### Crystals that contain copper and their calculated mean nearest-neighbour distance, maximum atomic spin moment and density

For 9 crystals that contain copper, the mean nearest-neighbour distance, maximum atomic spin moment and density given below were obtained from PBEsol calculations performed with VASP.

| crystal | mean nearest-neighbour distance (Å) | max. spin moment of an atom (μB) | density (g/cm³) |
|---|---|---|---|
| Co2CuAg3 (P2/m) | 2.565 | 1.72 | 10.1 |
| Co3Cu2AgSn2 (Pmm2) | 2.556 | 1.24 | 9.8 |
| Na2CuF4 (P2_1/c) | 2.017 | 0.69 | 3.6 |
| CoCuF8 (C2) | 1.754 | 1.12 | 3.9 |
| CoNiCu (Cm) | 2.421 | 1.61 | 9.4 |
| MgCuW2O8 (P2) | 1.883 | 0.62 | 7.5 |
| NiCu3 (R-3m) | 2.485 | 0.15 | 9.4 |
| NiCu (WC type) | 2.467 | 0.14 | 9.4 |
| MgCu6O7 (C2/m) | 2.075 | 0.27 | 6.7 |

Of all entries, Co2CuAg3 shows the highest density, 10.1 g/cm³, and Na2CuF4 the lowest, 3.6 g/cm³. For most of the crystals, a higher density goes together with a larger mean nearest-neighbour distance. An exception is CoCuF8: its density (3.9 g/cm³) is higher than that of Na2CuF4 (3.6 g/cm³), yet its mean nearest-neighbour distance (1.754 Å) is smaller than that of Na2CuF4 (2.017 Å).